## The minimum direct gap, lattice parameter b and refractive index of crystals of space group Pbam

The following table contains the minimum direct gap, lattice parameter b and refractive index of 8 crystals of space group Pbam. These values were obtained by calculation with PBEsol, run in VASP.

| crystal | minimum direct gap (eV) | b (Å) | long-wavelength refractive index |
|---|---|---|---|
| Zn2SiO4 | 2.3 | 9.3682 | 2.054 |
| Ca2PbO4 | 1.8 | 9.7775 | 2.171 |
| Sr2PbO4 | 1.7 | 10.0864 | 2.172 |
| Cs2HgS2 | 2.3 | 10.0984 | 1.993 |
| Cs2HgSe2 | 1.9 | 10.2859 | 2.070 |
| Ba2PbO4 | 1.6 | 10.5756 | 2.241 |
| Cs2HgTe2 | 1.8 | 10.6285 | 2.191 |
| Ta2O5 | 2.9 | 11.9504 | 1.999 |

The minimum direct gap and the refractive index generally moved in opposite directions: a larger minimum direct gap mostly went with a lower refractive index. One exception was Cs2HgTe2, whose minimum direct gap of 1.8 eV was larger than the 1.7 eV of Sr2PbO4, while its refractive index, 2.191, was higher than that of Sr2PbO4, 2.172. The refractive index ranged from 1.993 for Cs2HgS2 to 2.241 for Ba2PbO4.